# Comparing density, transverse speed of sound, longitudinal speed of sound and bulk modulus across crystals of 5 elements

All values in the table are calculated results: the density, transverse speed of sound, longitudinal speed of sound and bulk modulus of 12 crystals of 5 elements, obtained with MACE-MPA-0+D3(BJ) in MACE.

| crystal | structure | density (g/cm³) | transverse speed of sound (km/s) | longitudinal speed of sound (km/s) | bulk modulus (GPa) |
|---|---|---|---|---|---|
| ZrSi2Ge4SnO16 | Cm | 5.70 | 4.7 | 8.26 | 220 |
| AlIn2Si3C3N3 | P31m | 4.94 | 4.4 | 7.90 | 180 |
| BaSr2ZrTi2O9 | P-3m1 | 5.45 | 4.3 | 7.44 | 169 |
| ScAl2Ga2In3O12 | R3 | 6.04 | 3.8 | 6.88 | 172 |
| ZrTiSi2N4O2 | P1 | 3.29 | 3.7 | 6.81 | 94 |
| Ba2Zr3HfSn2O12 | Cm | 6.41 | 3.2 | 6.03 | 143 |
| HfSiGe2N4O2 | P1 | 5.08 | 2.9 | 4.86 | 65 |
| MgZn2GaInO6 | Pm | 5.43 | 2.8 | 6.02 | 139 |
| Y2BiSb3Br2O8 | I4mm | 6.65 | 2.7 | 4.81 | 90 |
| Y4Cu4Se3SO4 | I4mm | 6.20 | 2.3 | 4.43 | 76 |
| AlGa3In2Sb2As4 | Cm | 5.25 | 2.2 | 4.24 | 59 |
| Al3In3Sb3As2P | Cm | 4.86 | 2.2 | 4.29 | 59 |

Looking at the density, the two ends are Y2BiSb3Br2O8 (6.65 g/cm³) and ZrTiSi2N4O2 (3.29 g/cm³). Knowing the bulk modulus of a crystal in this table does not tell us much about its density.